For 7 crystals of two elements, the volume per atom and density were calculated with PET-MAD-S 1.6 in UPET. The values are collected in the following table. Unlike the other columns, the mean atomic mass is obtained from the formula rather than from the calculations.

| crystal | structure | mean atomic mass (u) | volume per atom (Å³) | density (g/cm³) |
|---|---|---|---|---|
| InSn | Cmme | 117 | 26.66 | 7.27 |
| NbAg7 | Im-3m | 106 | 17.56 | 10.02 |
| Na9Sn4 | Cmcm | 52 | 27.80 | 3.13 |
| LiI | wurtzite | 67 | 32.63 | 3.41 |
| Ti3Bi | P6_3/mmc | 88 | 18.66 | 7.84 |
| La2C3 | I-43d | 63 | 17.01 | 6.13 |
| CaLi2 | P6_3/mmc | 18 | 28.49 | 1.05 |

The mean atomic mass and the density tend to rise together: where the mean atomic mass is higher, the density is mostly higher too. InSn and NbAg7 run against this tendency. InSn has the higher mean atomic mass of the two (117 u and 106 u), while its density is lower (7.27 g/cm³ and 10.02 g/cm³). InSn has heavier atoms than NbAg7, yet it is less dense. Its volume per atom is 26.66 Å³ against 17.56 Å³, and this accounts for the difference. Of all entries, NbAg7 shows the highest density and CaLi2 the lowest, with values of 10.02 g/cm³ and 1.05 g/cm³.